Single layers: minimum direct gap, ionisation energy and electron affinity

For 13 single layers, the table gives the minimum direct gap, ionisation energy and electron affinity as calculated with r2SCAN in VASP 6.6.1. Structures were not relaxed with the method used here but earlier, with r2SCAN+rVV10.

| crystal | minimum direct gap (eV) | ionisation energy (eV) | electron affinity (eV) |
|---|---|---|---|
| SnSb2Te4 | 0.793 | 4.9 | 4.14 |
| PbSb2Te4 | 1.216 | 5.2 | 4.19 |
| GeBi2Te4 | 1.255 | 5.3 | 4.14 |
| MoTe4Br | 1.339 | 5.3 | 4.02 |
| Hf2TiS6 | 1.424 | 6.5 | 5.46 |
| Sc2CCl2 | 1.479 | 6.1 | 4.95 |
| SnSe | 1.504 | 4.6 | 3.22 |
| PdS2 | 1.882 | 5.7 | 4.29 |
| WS2 | 1.965 | 5.9 | 3.95 |
| TiGeO3 | 2.275 | 6.1 | 4.09 |
| CdH2O2 | 2.883 | 4.6 | 1.75 |
| TlI | 3.243 | 5.4 | 2.17 |
| BN | 5.437 | 6.0 | 0.80 |

On the whole, the minimum direct gap is smaller where the electron affinity is larger. Compare Hf2TiS6 with SnSb2Te4. The electron affinity of Hf2TiS6 is larger (5.46 eV against 4.14 eV), while its minimum direct gap is larger (1.424 eV against 0.793 eV). A second exception involves PdS2 and MoTe4Br. PdS2 has the larger electron affinity (4.29 eV against 4.02 eV), yet its minimum direct gap of 1.882 eV is larger than the 1.339 eV found for MoTe4Br. The 3 crystals that contain sulfur have a mean electron affinity of 4.57 eV. For the others, the mean is 3.35 eV. For the electron affinity, the extremes are Hf2TiS6 at 5.46 eV and BN at 0.80 eV.